The distance to the site's neighbours, change in volume per atom and density of states near the Fermi level of 9 point defects in crystals that contain tellurium were calculated with PBE+D3(BJ) in VASP, and the results are collected in the following table.

| crystal | crystal structure | defect | mean distance to neighbours (Å) | change in volume (%) | DOS within 0.4 eV of the Fermi level (states/eV per atom) |
|---|---|---|---|---|---|
| WTe2 | Pmn2_1 | 12.5% Sb | 2.830 | -1.7 | 0.300 |
| Ga3InTe4 | P3m1 | 6.25% P | 2.379 | -2.7 | 0.095 |
| PtTe | R-3m | Li-doped, cell of 28 atoms | 2.670 | -0.3 | 0.489 |
| ScTaTe2Se2 | P3m1 | 25% Bi | 3.112 | -1.2 | 0.524 |
| Hf4Te5Se3 | P3m1 | 11.1% P | 2.522 | -1.3 | 0.244 |
| PtTeSe | P3m1 | Al-doped, cell of 27 atoms | 2.625 | 0.9 | 0.326 |
| TiSnTe4 | P3m1 | Al-doped, cell of 24 atoms | 2.766 | -1.7 | 0.560 |
| W4Te5Se3 | Pm | 10% Sb | 2.773 | -0.6 | 0.333 |
| As2TeC2 | P-3m1 | Se-doped, cell of 35 atoms | 2.358 | -0.9 | 0.244 |

- The distance to the site's neighbours and the density of states near the Fermi level tend to rise together: where the distance to the site's neighbours is larger, the density of states near the Fermi level is usually higher too.
- WTe2 with 12.5% Sb and Li-doped PtTe go against this tendency. WTe2 with 12.5% Sb has the larger distance to the site's neighbours (2.830 Å against 2.670 Å), yet its density of states near the Fermi level is lower: 0.300 states/eV per atom against 0.489 states/eV per atom.
- A similar distance to the site's neighbours does not guarantee a similar density of states near the Fermi level. For Al-doped TiSnTe4 and W4Te5Se3 with 10% Sb the distance to the site's neighbours is 2.766 Å and 2.773 Å, but the density of states near the Fermi level is 0.560 states/eV per atom and 0.333 states/eV per atom.
- Of all the crystals in the table, Al-doped TiSnTe4 has the highest density of states near the Fermi level, 0.560 states/eV per atom, and Ga3InTe4 with 6.25% P the lowest, 0.095 states/eV per atom.